Crystals of space group C2/m that contain cobalt: density and mean nearest-neighbour distance

This table covers 10 crystals of space group C2/m that contain cobalt. The columns give density and mean nearest-neighbour distance, calculated with MEAM in LAMMPS. Unlike the other values, the mean atomic mass is fixed by the formula.

\begin{tabular}{lrrr}
\hline
crystal & density (g/cm³) & mean nearest-neighbour distance (Å) & mean atomic mass (u) \\
\hline
FeCo2Ni2 & 8.6 & 2.491 & 58.2 \\
FeCo & 8.4 & 2.441 & 57.4 \\
Fe4Co & 8.1 & 2.459 & 56.5 \\
Co3Ni2 & 8.9 & 2.493 & 58.8 \\
Co3Pd2 & 10.2 & 2.578 & 77.9 \\
Co4Pd3 & 10.3 & 2.567 & 79.3 \\
CoNi5 & 8.9 & 2.493 & 58.7 \\
FeCo3 & 8.5 & 2.483 & 58.2 \\
MnFe2Co2 & 8.2 & 2.439 & 56.9 \\
MnFe2CoNi8 & 8.5 & 2.497 & 57.9 \\
\hline
\end{tabular}

Where the mean nearest-neighbour distance is larger, the density is mostly higher too. MnFe2CoNi8 and FeCo2Ni2 break the trend. The mean nearest-neighbour distance is larger for MnFe2CoNi8 (2.497 Å) than for FeCo2Ni2 (2.491 Å). The density is lower for MnFe2CoNi8 (8.5 g/cm³) than for FeCo2Ni2 (8.6 g/cm³). The mean nearest-neighbour distance is largest for Co3Pd2 (2.578 Å) and smallest for MnFe2Co2 (2.439 Å).